Comparing net spin moment per atom, degree of spin polarisation near the Fermi level and volume per atom across crystals of space group Fm-3m

We calculated the net spin moment per atom, degree of spin polarisation near the Fermi level and volume per atom of 10 crystals of space group Fm-3m with PBEsol. The calculations were run in VASP. The results are in the table. The mean atomic mass is fixed by the formula. The calculations do not change it.

```
crystal,net moment per atom (μB),degree of spin polarisation (%),mean atomic mass (u),volume per atom (Å³)
Sr2FeMoO6,0.400,95.8,42.3,12.170
Sr2ZnOsO6,0.199,79.0,52.7,12.356
Cs2CoAgF6,0.340,70.4,54.7,16.273
HfRuPb2O6,0.200,76.9,79.0,12.914
Lu2TiAlO6,0.061,50.2,52.1,10.503
CaLaCo2O6,0.388,82.3,39.3,10.483
InRePb2O6,0.200,84.3,81.1,13.465
K2OsBr6,0.222,95.3,83.1,29.534
HfFeIr6,0.314,30.3,173.5,14.315
Ca2FeTeO6,0.409,94.3,36.0,12.289
```

Crystals with a larger volume per atom mostly have a higher mean atomic mass as well. This is a trend, not a strict rule. Compare Cs2CoAgF6 with InRePb2O6. The volume per atom is larger for Cs2CoAgF6 (16.273 Å³) than for InRePb2O6 (13.465 Å³). But the mean atomic mass of Cs2CoAgF6 (54.7 u) is lower than that of InRePb2O6 (81.1 u). The volume per atom is largest for K2OsBr6, at 29.534 Å³. It is smallest for CaLaCo2O6, at 10.483 Å³. Of the crystals in the table, 7 contain oxygen. On average, their volume per atom is 12.026 Å³. For the remaining ones it is 20.041 Å³.